The table lists the electronic permittivity, birefringence and effective electron mass of 6 crystals of space group P6_3 that contain oxygen, calculated with PBEsol in VASP.

```
crystal  electronic relative permittivity  birefringence, extraordinary less ordinary index  electron mass (mₑ)
KGaSnO4                               3.2                                           −0.0342               0.366
KGaGeO4                               2.9                                           −0.0159               0.395
KGaSiO4                               2.7                                           −0.0163               0.465
LuH3O3                                3.5                                            0.0653               0.469
KAlSiO4                               2.5                                           −0.0041               0.484
LiIO3                                 4.1                                           −0.1317               0.745
```

At 0.745 mₑ, the effective electron mass of LiIO3 is the largest in the set, and at 0.366 mₑ, that of KGaSnO4 is the smallest. The electronic permittivity and the effective electron mass vary here without an evident connection. For the rest of the table the mean effective electron mass is 0.566 mₑ, compared with 0.409 mₑ for the 3 crystals that contain gallium.